### Table of distance to the site's neighbours, substitution energy and density of states near the Fermi level for calcium-doped crystals

This entry gives the calculated distance to the site's neighbours, substitution energy and density of states near the Fermi level for 12 calcium-doped crystals, obtained with r2SCAN in VASP.

```
crystal	crystal structure	defect	mean distance to neighbours (Å)	substitution energy (eV)	DOS within 0.4 eV of the Fermi level (states/eV per atom)
LaB6	Pm-3m	Ca-doped, cell of 56 atoms	3.04	1.118	0.126
WSi2	I4/mmm	Ca-doped, cell of 27 atoms	2.72	3.867	0.181
SrSi2	I4_1/amd	Ca-doped, cell of 30 atoms	3.26	0.096	0.281
SrGa2	P6/mmm	Ca-doped, cell of 24 atoms	3.42	0.138	0.374
LaBC	I4mm	Ca-doped, cell of 24 atoms	2.92	1.677	0.376
LaPd2Sb2	P4/nmm	Ca-doped, cell of 30 atoms	3.59	1.063	0.396
BaAlSi	P-6m2	Ca-doped, cell of 24 atoms	3.51	0.338	0.446
LuAl2	cubic Laves	Ca-doped, cell of 24 atoms	3.28	0.757	0.451
BaSi2	P6/mmm	Ca-doped, cell of 36 atoms	3.41	0.530	0.520
IrO2	P4_2/mnm	Ca-doped, cell of 24 atoms	2.17	-3.094	0.534
SrCd	CsCl type	Ca-doped, cell of 32 atoms	3.41	0.021	0.697
BaMg2	P6_3/mmc	Ca-doped, cell of 36 atoms	3.84	0.066	0.757
```

Crystals with a higher substitution energy tend to have a lower density of states near the Fermi level, though not in every case. Ca-doped LuAl2 runs against this trend. Its substitution energy is higher than that of Ca-doped SrSi2 (0.757 eV against 0.096 eV), yet its density of states near the Fermi level is higher (0.451 states/eV per atom against 0.281 states/eV per atom).

Each defect is neutral, and its energy counts atoms as exchanged with the pure elements.